Calculated densities of states near the Fermi level for crystals of two elements

The values of densities of states near the Fermi level shown here for 21 crystals of two elements come from PBE calculations carried out in Quantum ESPRESSO. The crystal structures were relaxed beforehand with PBEsol. The column for mean atomic mass is derived from the formula alone and is not a calculated result.

| crystal | mean atomic mass (u) | DOS within 0.2 eV of the Fermi level (states/eV per atom) |
|---|---|---|
| CoIr (R-3m) | 126 | 1.339 |
| CoRu (R-3m) | 80 | 1.329 |
| Nb4Te3 (R-3m) | 108 | 1.101 |
| RhRu (R-3m) | 102 | 0.986 |
| TiPt (Pmma) | 121 | 0.977 |
| Co2C (Pnnm) | 43 | 0.856 |
| CrB (Pnma) | 31 | 0.820 |
| PtRu3 (P-6m2) | 125 | 0.805 |
| TaW (Cmmm) | 182 | 0.716 |
| FePt (P4/mmm) | 125 | 0.626 |
| MoC (zinc blende) | 54 | 0.610 |
| W2N (I4_1/amd) | 127 | 0.563 |
| MgBi2 (Cmcm) | 147 | 0.527 |
| NiGe (P2_13) | 66 | 0.387 |
| FeB4 (Pnnm) | 20 | 0.329 |
| MoB2 (R-3m) | 39 | 0.309 |
| NiGe (Pnma) | 66 | 0.299 |
| ZrP (P6_3/mmc) | 61 | 0.280 |
| PtGe (Pnma) | 134 | 0.249 |
| Si7C (P3m1) | 26 | 0.098 |
| HfC (P6_3/mmc) | 95 | 0.086 |

There is no clear trend linking the mean atomic mass to the density of states near the Fermi level in this set.